Longitudinal speed of sound, elastic constant C44 and refractive index of 6 crystals of space group P4mm that contain oxygen, from PBE calculations in VASP.

```
crystal    longitudinal speed of sound (km/s)  C44 (GPa)  long-wavelength refractive index
Sr2HfTiO6                                6.36      77.75                             2.207
PbTiO3                                   4.01      34.12                             2.480
Sr2TiPbO6                                4.75      41.97                             2.294
BaCaTi2O6                                4.99      42.26                             2.336
Ti2SnPbO6                                4.24      26.67                             2.493
Mg2ZnCdO4                                5.96      69.33                             2.156
```

Ti2SnPbO6 tops the table in refractive index with 2.493, and Mg2ZnCdO4 comes last with 2.156. Elastic constant C44 tends to fall as refractive index rises in this table. Against the trend, Sr2HfTiO6 has a higher refractive index than Mg2ZnCdO4, 2.207 against 2.156, while its elastic constant C44 of 77.75 GPa is higher than the 69.33 GPa of Mg2ZnCdO4. The 3 crystals that contain lead have a mean refractive index of 2.422, the others 2.233.